This table reports calculated band gaps for 12 crystals that contain indium. The calculations were made with WC in GPAW 26.7.0. I took the structures from an earlier relaxation with PBEsol. I obtained the mean atomic mass from the formula, not from the calculations.

```
crystal      structure  band gap (eV)  mean atomic mass (u)
GaInSb2           P3m1          0.000                 107.0
InHg2           I4/mmm          0.000                 172.0
In4As2PN         P-42m          0.000                  81.8
InBi              Pmmn          0.000                 161.9
In2SbN           P-4m2          0.000                  91.4
Al2GaIn2As5       Imm2          0.493                  72.8
Sc2InN3         P2_1/m          1.210                  41.1
Ga2InP3           Imm2          1.220                  57.9
Li3InH8N4          I-4          1.235                  12.5
LiInSe2          I-42d          1.606                  69.9
Al3InN4          Pm-3m          1.947                  31.5
CsInS3          P2_1/c          2.009                  68.8
```

Where one crystal has a higher mean atomic mass than another, its band gap is in most cases smaller. Compared with Sc2InN3, LiInSe2 has a higher mean atomic mass, 69.9 u against 41.1 u. Its band gap, however, is larger: 1.606 eV for LiInSe2 and 1.210 eV for Sc2InN3.